### Distance to the site's neighbours and substitution energy of point defects in crystals that contain nitrogen

For 13 point defects in crystals that contain nitrogen, we calculated distance to the site's neighbours and substitution energy with PBE in the unnamed plane-wave code. The results are in the table.

| crystal | crystal structure | defect | mean distance to neighbours (Å) | substitution energy (eV) |
|---|---|---|---|---|
| Zr2Hf2N3 | R3m | O-doped, −0.8% biaxial strain in the (0001) plane, cell of 28 atoms | 2.35 | -1.5 |
| ScN | P6_3/mmc | C-doped, cell of 32 atoms | 2.22 | 4.0 |
| TaWMoN3 | R3 | Pb-doped, +0.75% biaxial strain in the (0001) plane, cell of 24 atoms | 2.46 | 3.6 |
| Ti5C2N3 | C2/m | P-doped, cell of 30 atoms | 2.32 | 1.8 |
| Ta2Nb3N5 | P-6m2 | Ti-doped, cell of 40 atoms | 2.22 | -0.5 |
| InN | wurtzite | O-doped, cell of 36 atoms | 2.26 | -2.6 |
| Zr3CN | R3c | S-doped, cell of 30 atoms | 2.48 | -1.1 |
| ScAlN2 | P-3m1 | Ti-doped, cell of 48 atoms | 2.13 | 0.1 |
| Ti6CN5 | Cmmm | Cr-doped, cell of 24 atoms | 2.11 | 2.8 |
| TaNO | P2_1/c | F-doped, cell of 24 atoms | 2.20 | 0.6 |
| HfWCN | P3m1 | B-doped, cell of 36 atoms | 2.28 | 1.0 |
| WMoN2 | P3m1 | C-doped, cell of 32 atoms | 2.17 | -0.1 |
| ZrHfCN | R3m | Na-doped, cell of 28 atoms | 2.42 | 4.0 |

The largest distance to the site's neighbours is found for S-doped Zr3CN (2.48 Å), the smallest distance to the site's neighbours for Cr-doped Ti6CN5 (2.11 Å). In this set, the distance to the site's neighbours does not follow the substitution energy in any clear way. Of the crystals, 3 contain zirconium. Their mean distance to the site's neighbours is 2.42 Å, against 2.24 Å for the others. All defects are neutral, and their energies refer to exchange of atoms with the pure elements.